**Results for crystals of space group P4/nmm: net spin moment per atom and density**

We calculate the net spin moment per atom and density of 7 crystals of space group P4/nmm with PBEsol, using VASP 6.6.1, and collect the values in the table below.

| crystal | net moment per atom (μB) | density (g/cm³) |
|---|---|---|
| DyPt2Si2 | 0.9 | 11.969 |
| NaMnAs | 0.0 | 4.451 |
| SrMnSbF | 0.0 | 5.671 |
| GdBrO | 2.3 | 6.868 |
| Ti2Cu3 | 0.1 | 7.142 |
| BaCoS2 | 0.0 | 5.370 |
| NdFePO | 0.7 | 7.075 |

Ranking the crystals by density and by net spin moment per atom gives broadly similar orders, with a higher density usually meaning a larger net spin moment per atom. Counter to this tendency, the net spin moment per atom of Ti2Cu3 (0.1 μB) is smaller than that of GdBrO (2.3 μB), even though the density of Ti2Cu3 is higher (7.142 g/cm³ vs 6.868 g/cm³). NaMnAs marks the lower end of the density values with 4.451 g/cm³, and DyPt2Si2 the upper end with 11.969 g/cm³.